Below are the band gap and electronic permittivity of 12 crystals of two elements, all calculated with PBEsol in Quantum ESPRESSO. Relaxation of the structures was done earlier, with PBE.

```
crystal    structure  band gap (eV)  electronic relative permittivity
AlAs     zinc blende           1.39                             9.787
BaC2          I4/mmm           1.54                             3.510
MgTe     zinc blende           2.22                             5.637
AlN         P6_3/mmc           3.19                             4.671
AlN         wurtzite           3.96                             4.610
LiI         wurtzite           4.21                             3.194
BN       zinc blende           4.28                             4.637
SiO2           I-42d           5.72                             2.218
LiCl        wurtzite           5.74                             2.492
Al2O3           R-3c           5.76                             3.315
MgF2          rutile           6.70                             2.031
CaF2        fluorite           6.94                             2.281
```

Looking at electronic permittivity, AlAs comes out highest at 9.787 and MgF2 lowest at 2.031. Where the electronic permittivity is higher, the band gap tends to be smaller.

Compare AlN (P6_3/mmc) with BaC2. The electronic permittivity of AlN (P6_3/mmc) is higher (4.671 against 3.510), and still its band gap of 3.19 eV is larger than that of BaC2, which is 1.54 eV. Likewise, Al2O3 has a higher electronic permittivity than SiO2, 3.315 against 2.218, but a larger band gap, 5.76 eV against 5.72 eV. Averaged over the 4 crystals that contain aluminium, the electronic permittivity comes to 5.596. For the rest it is 3.250.